# Crystals with the zinc-blende structure: calculated formation energies

For 6 crystals with the zinc-blende structure, the formation energies were calculated with LDA using the unnamed plane-wave code, and the results are given below. The column for mean atomic mass is derived from the formula alone.

```
crystal	mean atomic mass (u)	formation energy (eV/atom)
LiF	13.0	-3.12
BaO	76.7	-2.74
NaCl	29.2	-1.85
PbS	119.6	-0.25
PbSe	143.1	-0.22
PbTe	167.4	-0.04
```

- Crystals with a higher formation energy mostly have a higher mean atomic mass as well, though not without exception.
- NaCl has a higher formation energy than BaO (-1.85 eV/atom against -2.74 eV/atom), yet its mean atomic mass is lower: 29.2 u against 76.7 u.
- Of all entries, PbTe has the highest formation energy, -0.04 eV/atom, and LiF the lowest, -3.12 eV/atom.